Computed values of surface energy and mean nearest-neighbour distance for films that contain oxygen

For 10 films that contain oxygen, the surface energy and mean nearest-neighbour distance were calculated with CHGNet 0.3.0 using the chgnet package. The results are collected in the following table.

```
crystal	crystal structure	film	surface energy (J/m²)	mean nearest-neighbour distance (Å)
GaCuO2(11-20)	R-3m	7.4 Å	0.61	1.8796
ZrHfO4(010)	Pmmn	3.6 Å	0.69	2.0058
TiO2(010)	Pbca	9.3 Å	0.72	1.8530
Ti2O3(0001)	R-3c	6.9 Å	0.76	1.9227
NaAlO2(11-20)	R-3m	5.7 Å	0.78	1.9497
Al2CO(11-20)	P-6m2	6.9 Å	0.83	1.9343
NaTaO3(11-20)	R3c	11.0 Å	0.84	1.9921
NaLaO2(110)	I4_1/amd	8.5 Å	0.93	2.3141
YCrO3(001)	Pnma	10.4 Å	1.12	2.0468
LuYO3(11-20)	P3m1	7.2 Å	1.15	2.1406
```

The surface energy ranges from 0.61 J/m² for GaCuO2(11-20) to 1.15 J/m² for LuYO3(11-20). Crystals with a larger mean nearest-neighbour distance tend to have a higher surface energy as well. The tendency does not hold for ZrHfO4(010) and Al2CO(11-20). Although the mean nearest-neighbour distance of ZrHfO4(010) is larger (2.0058 Å, compared with 1.9343 Å), its surface energy of 0.69 J/m² is lower than the 0.83 J/m² of Al2CO(11-20).